Results for crystals that contain niobium: volumes per atom

The table lists volumes per atom for 14 crystals that contain niobium, calculated with PBEsol in GPAW. The mean atomic mass in the table comes from the formula of each crystal rather than from the calculations.

| crystal | structure | volume per atom (Å³) | mean atomic mass (u) |
|---|---|---|---|
| Nb2InC | P6_3/mmc | 15.41 | 78.16 |
| TiTaNbSi3 | I4mm | 16.45 | 67.66 |
| Nb8Ni2SiSb | P422 | 16.42 | 84.21 |
| ZrNbO4 | P-4m2 | 10.61 | 41.35 |
| ZrNb3N4 | Pmm2 | 10.67 | 53.25 |
| TaNbW2Si8 | Cmm2 | 13.92 | 72.18 |
| TiTaNb2O8 | Pmmm | 11.39 | 45.22 |
| NbMoB4 | Pmmm | 8.85 | 38.68 |
| NaNbO3 | P4/mbm | 11.80 | 32.78 |
| Ba3Nb2PbO9 | P6_3/mmc | 16.47 | 63.27 |
| TaNbGe4 | P2 | 15.84 | 94.06 |
| HfNbO4 | P-42_1m | 12.11 | 55.90 |
| NbBiTe4 | Pmn2_1 | 30.25 | 135.38 |
| HfTaNbC3 | Imm2 | 11.36 | 81.40 |

Among these crystals, NbBiTe4 has the largest volume per atom, 30.25 Å³, and NbMoB4 has the smallest, 8.85 Å³. Crystals with a higher mean atomic mass tend to have a larger volume per atom as well, though not in every case. The comparison of HfTaNbC3 with Ba3Nb2PbO9 runs against the tendency: the mean atomic mass of HfTaNbC3 is higher (81.40 u against 63.27 u), whereas its volume per atom is smaller (11.36 Å³ against 16.47 Å³).